**Work function and maximum atomic spin moment for films that contain copper**

The table lists work function and maximum atomic spin moment for 11 films that contain copper. I calculated all values with PBE in SIESTA. Structural relaxation was done separately, with PBEsol.

| crystal | crystal structure | film | work function (eV) | max. spin moment of an atom (μB) |
|---|---|---|---|---|
| Co2Cu(001) | P2/m | 6.1 Å | 4.9 | 1.71 |
| Co2NiCu(100) | I4/mmm | 5.1 Å | 4.5 | 1.91 |
| Ni2Cu(100) | I4/mmm | 3.7 Å | 4.1 | 0.77 |
| NiCu3(11-20) | R-3m | 5.0 Å | 4.2 | 0.49 |
| AlCoCu(110) | half-Heusler | 7.7 Å | 4.2 | 1.70 |
| Ni2Cu3(110) | I4/mmm | 5.3 Å | 4.7 | 0.42 |
| Ni2CuAg2(100) | – | 8 Å, Cu at the surface | 4.6 | 0.22 |
| CoNiCu(010) | Imm2 | 7.0 Å | 4.4 | 1.81 |
| CrCuS2(11-20) | R3m | 6.9 Å | 4.8 | 3.08 |
| MgCuO2(100) | Pmn2_1 | 8.3 Å | 5.0 | 0.37 |
| CoCu(11-20) | WC type | 4.9 Å | 4.1 | 1.88 |

CrCuS2(11-20) has the largest maximum atomic spin moment in the table, 3.08 μB. Ni2CuAg2(100) has the smallest, 0.22 μB. Sorting by maximum atomic spin moment gives no clear order in the work function. 5 crystals contain cobalt. Their maximum atomic spin moment averages 1.80 μB, against 0.89 μB for the remaining ones.